The table lists the electron affinity, ionisation energy and band gap of 12 films with (11-20) faces, as calculated with PBE in VASP 6.6.1.

```
crystal              crystal structure                   film  electron affinity (eV)  ionisation energy (eV)  band gap (eV)
BaGeF6(11-20)                     R-3m                  7.5 Å                     3.4                    9.10           5.74
ScAlO3(11-20)                      R3c                  7.7 Å                     2.9                    6.56           3.68
ZnBeSe2(11-20)                    P3m1                  3.9 Å                     2.9                    6.25           3.30
MgCdS2(11-20)                     P3m1                  6.2 Å                     3.6                    6.20           2.56
Zn6Cd2S7O(11-20)                     –  8 Å, O at the surface                     4.0                    5.95           1.94
AlP(11-20)                    wurtzite                  7.8 Å                     3.9                    5.86           1.94
ZnCd3Te2Se2(11-20)                P3m1                 11.1 Å                     4.1                    5.39           1.26
Zn2Hg2TeSe2S(11-20)                R3m                  8.6 Å                     4.5                    5.51           1.05
CdHgS2(11-20)                      R3m                 10.5 Å                     4.8                    5.76           0.97
ZnSnO3(11-20)                      R3c                  8.0 Å                     6.0                    6.89           0.91
GaAs(11-20)                   wurtzite                  6.1 Å                     4.4                    5.31           0.90
InSb(11-20)                   wurtzite                 11.7 Å                     4.0                    4.68           0.66
```

Crystals with a higher ionisation energy mostly have a larger band gap as well. One exception is given by ZnSnO3(11-20) and AlP(11-20), with values of ionisation energy of 6.89 eV and 5.86 eV and values of band gap of 0.91 eV and 1.94 eV. Here the crystal with the higher ionisation energy, ZnSnO3(11-20), has the smaller band gap. Of the listed crystals, BaGeF6(11-20) has the highest ionisation energy, at 9.10 eV, and InSb(11-20) the lowest, at 4.68 eV.